### Survey of crystals that contain copper: density and volume per atom

For 9 crystals that contain copper, the density and volume per atom were calculated with revPBE, using VASP. The table collects the results. No calculation enters the mean atomic mass, which is fixed by the formula of each crystal.

```
crystal      structure  density (g/cm³)  mean atomic mass (u)  volume per atom (Å³)
Cu2HgSnS4          I-4              5.3                 71.83                  22.7
Cu2ZnSnS4          I-4              4.3                 54.93                  21.0
CuCl          wurtzite              3.9                 49.50                  20.9
ZrTaCu2           P4mm             10.0                 99.82                  16.6
TiNbAl4Cu2       P-4m2              5.0                 46.97                  15.5
TiNbAl4CuRu       Pmm2              5.5                 51.66                  15.5
TiNbAl4CuRu      P-4m2              5.5                 51.66                  15.5
Cu2O             Pn-3m              5.8                 47.70                  13.7
Al2CoCu         I4/mmm              5.8                 44.11                  12.7
```

The mean atomic mass and the volume per atom tend to rise together: a higher mean atomic mass usually comes with a larger volume per atom. Compare ZrTaCu2 with Cu2ZnSnS4: a higher mean atomic mass for ZrTaCu2 (99.82 u against 54.93 u) comes with a smaller volume per atom (16.6 Å³ against 21.0 Å³).